This page collects the calculated band gap and formation energy of 16 crystals of space group P2_1 that contain oxygen, obtained with PBE in Quantum ESPRESSO.

| crystal | band gap (eV) | formation energy (eV/atom) |
|---|---|---|
| AlPO4 | 5.52 | -2.616 |
| SiO2 | 5.46 | -2.769 |
| SiGeN2O | 3.64 | -1.076 |
| LuTaO4 | 3.36 | -3.236 |
| ScNbO4 | 2.74 | -3.032 |
| ZrTiO4 | 2.64 | -3.158 |
| NbAlO4 | 2.60 | -2.701 |
| HfTiO4 | 2.56 | -3.242 |
| GeSnO4 | 2.37 | -1.451 |
| Hf2AsBrO2 | 1.22 | -2.127 |
| Hf2AsClO2 | 1.18 | -2.246 |
| TaVO4 | 0.41 | -2.551 |
| HfNbO4 | 0.00 | -2.962 |
| HfWO4 | 0.00 | -2.483 |
| TiNbO4 | 0.00 | -2.678 |
| HfVO4 | 0.00 | -2.857 |

The formation energy of NbAlO4 and of TiNbO4 is almost equal, -2.701 eV/atom and -2.678 eV/atom, yet the band gap differs clearly, 2.60 eV against 0.00 eV. Across these crystals, formation energy and band gap do not follow each other in any clear way.